# Results for point defects in crystals that contain tin: outward shift of the neighbours, defect formation energy and gap between filled and empty levels

Using the unnamed code at the rVV10 level, we obtain the outward shift of the neighbours, defect formation energy and gap between filled and empty levels of 14 point defects in crystals that contain tin, listed in the table.

| crystal | crystal structure | defect | mean outward shift of neighbours (Å) | defect formation energy (eV) | gap between filled and empty levels (eV) |
|---|---|---|---|---|---|
| Ge2Sn2Se3S | Pm | Se vacancy (site 3 of 6), cell of 31 atoms | -0.37 | 2.27 | 0.24 |
| Ge4SnTe4Se | R3m | Te vacancy (site 2 of 4), cell of 29 atoms | -0.31 | 2.43 | 0.00 |
| GeSnTeSe | Pm | Se vacancy (next to 3 Ge), cell of 31 atoms | -0.15 | 2.08 | 0.36 |
| TiSnSeS3 | P3m1 | Ti-on-Sn antisite (next to 6 S), cell of 36 atoms | -0.11 | -2.38 | 0.00 |
| SnBiSbTe4 | R-3m | Te-on-Sn antisite, cell of 42 atoms | 0.02 | 1.36 | 0.00 |
| Ge4SnTe4S | Cm | Ge vacancy (site 2 of 4), cell of 29 atoms | 0.05 | 1.08 | 0.00 |
| Ge2SnSb6Te9S3 | Cm | Te-on-Sb antisite (site 2 of 4), cell of 42 atoms | 0.06 | 1.01 | 0.00 |
| CdSn5S6 | Pm | Cd-on-Sn antisite (site 3 of 5), cell of 24 atoms | 0.07 | 0.45 | 0.66 |
| ZrSnS4 | P2/m | Sn-on-S antisite (next to 2 Sn and 1 Zr), cell of 24 atoms | 0.11 | 0.57 | 0.00 |
| Ge3SnSe2S2 | Pm | Ge-on-S antisite (next to 1 Ge and 2 Sn), cell of 32 atoms | 0.12 | 2.74 | 0.13 |
| HfPtSn2S8 | P3m1 | Sn-on-S antisite (site 7 of 8), cell of 36 atoms | 0.13 | 1.27 | 0.02 |
| GeSnO4 | P-3m1 | Ge vacancy, cell of 23 atoms | 0.19 | 9.06 | 0.00 |
| GeSnO2 | P4/nmm | Sn vacancy, cell of 31 atoms | 0.19 | 3.31 | 0.00 |
| Ge7SnSe7S | Pm | Se vacancy (site 4 of 7), cell of 31 atoms | 0.20 | 1.51 | 0.56 |

The outward shift of the neighbours spans from -0.37 Å for the Se vacancy in Ge2Sn2Se3S to 0.20 Å for the Se vacancy in Ge7SnSe7S. The defect formation energy does not follow the outward shift of the neighbours in any clear way across these crystals. All defects carry no charge. Their energies assume that atoms are exchanged with the pure elements.